Point defects in crystals that contain silicon: defect formation energy and density of states near the Fermi level

Each row is one of 11 point defects in crystals that contain silicon. The columns hold defect formation energy and density of states near the Fermi level. The values come from PBE calculations run in Quantum ESPRESSO.

<table>
<tr><th>crystal</th><th>crystal structure</th><th>defect</th><th>defect formation energy (eV)</th><th>DOS within 0.4 eV of the Fermi level (states/eV per atom)</th></tr>
<tr><td>Cr3Si</td><td>Pm-3n</td><td>Si vacancy, cell of 31 atoms</td><td>3.9</td><td>0.70</td></tr>
<tr><td>SiGeSn2</td><td>P3m1</td><td>Li interstitial, cell of 37 atoms</td><td>−0.2</td><td>0.29</td></tr>
<tr><td>Pt4Si3Ge3</td><td>P-6m2</td><td>Pt interstitial, cell of 31 atoms</td><td>1.5</td><td>0.34</td></tr>
<tr><td>Si3Ge</td><td>R-3</td><td>Si vacancy, cell of 31 atoms</td><td>1.8</td><td>0.19</td></tr>
<tr><td>MoSi2C3</td><td>P3m1</td><td>Si-on-C antisite (next to 3 Mo and 1 Si), cell of 24 atoms</td><td>1.6</td><td>0.34</td></tr>
<tr><td>SrSi2</td><td>I4_1/amd</td><td>Sr vacancy, cell of 29 atoms</td><td>3.3</td><td>0.37</td></tr>
<tr><td>HfTiSi4</td><td>F222</td><td>Hf vacancy, cell of 35 atoms</td><td>3.7</td><td>0.42</td></tr>
<tr><td>ZrTiSi4</td><td>Amm2</td><td>Ti-on-Zr antisite, cell of 30 atoms</td><td>0.5</td><td>0.29</td></tr>
<tr><td>BaLi2Si</td><td>Pmmn</td><td>Ba interstitial, cell of 33 atoms</td><td>2.1</td><td>0.31</td></tr>
<tr><td>ZrTi3Si4</td><td>Pm</td><td>Zr vacancy, cell of 31 atoms</td><td>3.6</td><td>0.50</td></tr>
<tr><td>Ti3NbSi4</td><td>Pmmm</td><td>Si vacancy (site 2 of 2), cell of 31 atoms</td><td>2.0</td><td>0.69</td></tr>
</table>

Crystals with a higher density of states near the Fermi level mostly have a higher defect formation energy as well. The Pt interstitial in Pt4Si3Ge3 and the Si vacancy in Si3Ge are one exception to this. The density of states near the Fermi level of the Pt interstitial in Pt4Si3Ge3 is higher (0.34 states/eV per atom against 0.19 states/eV per atom). Its defect formation energy is lower (1.5 eV against 1.8 eV). The mean density of states near the Fermi level is 0.27 states/eV per atom for the 3 crystals that contain germanium. For the remaining crystals it is 0.45 states/eV per atom. The density of states near the Fermi level ranges from 0.19 states/eV per atom for the Si vacancy in Si3Ge to 0.70 states/eV per atom for the Si vacancy in Cr3Si.

The defects carry no charge. Atoms added or removed are taken from or given to the pure elements.